### Calculated maximum atomic spin moment and volume per atom for crystals of space group P-4m2

Let's start with the table. It has 9 crystals of space group P-4m2, and the maximum atomic spin moment and volume per atom for each come from calculations with rev-vdW-DF2 in VASP.

\begin{tabular}{lrr}
\hline
crystal & max. spin moment of an atom (μB) & volume per atom (Å³) \\
\hline
ZnFeTe2 & 2.7 & 24.86 \\
CrCuTe2 & 3.0 & 24.42 \\
Zn3CrTl2Se4 & 3.6 & 23.64 \\
MnFeTe2 & 2.2 & 21.55 \\
Fe3CoTe4 & 2.0 & 21.27 \\
CrTl2Ni3Se4 & 2.7 & 20.49 \\
CrTl2Fe3Se4 & 1.5 & 19.74 \\
CrFeSe2 & 1.6 & 18.69 \\
TaVO4 & 1.8 & 10.01 \\
\hline
\end{tabular}

For volume per atom, the two ends are ZnFeTe2 at 24.86 Å³ and TaVO4 at 10.01 Å³. So maximum atomic spin moment and volume per atom tend to rise together, and a larger maximum atomic spin moment generally means a larger volume per atom. Against the trend, Zn3CrTl2Se4 has a larger maximum atomic spin moment than ZnFeTe2, 3.6 μB against 2.7 μB, and a volume per atom that is smaller, 23.64 Å³ against 24.86 Å³. There is another exception in TaVO4 and CrTl2Fe3Se4. Of the two, TaVO4 has the larger maximum atomic spin moment, 1.8 μB against 1.5 μB, yet its volume per atom is smaller than that of CrTl2Fe3Se4: 10.01 Å³ compared with 19.74 Å³.

It is worth keeping in mind that some of these crystals exist only on paper. The calculations say nothing about whether each one can actually be made.